For 19 single layers, the ionisation energy and band gap below were computed with HSE06 using VASP. All structures had been relaxed with PBE+D3(BJ) first.

| crystal | ionisation energy (eV) | band gap (eV) |
|---|---|---|
| As2Te3 | 5.050 | 1.0 |
| CrSiTe3 | 5.220 | 1.0 |
| InAgI4 | 6.298 | 1.6 |
| GaCuBr4 | 6.251 | 1.7 |
| InCuTe2 | 5.168 | 1.8 |
| MoTeSe | 5.354 | 1.9 |
| PtSe2 | 6.122 | 1.9 |
| As | 5.734 | 2.2 |
| GaTe | 5.722 | 2.2 |
| SnS2 | 7.359 | 2.4 |
| SbBrO | 7.385 | 2.6 |
| P2Se3 | 6.011 | 2.7 |
| GaSe | 6.345 | 3.0 |
| AuBr | 6.084 | 3.0 |
| SbBr3 | 7.239 | 3.2 |
| CuI | 5.596 | 3.3 |
| InAgCl4 | 7.626 | 3.5 |
| V2O5 | 9.836 | 3.6 |
| Si3As2O9 | 7.850 | 6.8 |

Broadly, band gap and ionisation energy rise together, so a larger band gap usually means a higher ionisation energy. The trend fails for CuI against InAgI4. With the larger band gap (3.3 eV against 1.6 eV), CuI has the lower ionisation energy (5.596 eV against 6.298 eV). GaTe and GaCuBr4 form one more exception, as GaTe has the larger band gap of the two (2.2 eV and 1.7 eV) but a lower ionisation energy (5.722 eV and 6.251 eV). Averaged over the 3 crystals that contain oxygen, the ionisation energy is 8.357 eV, against 6.074 eV for the remainder.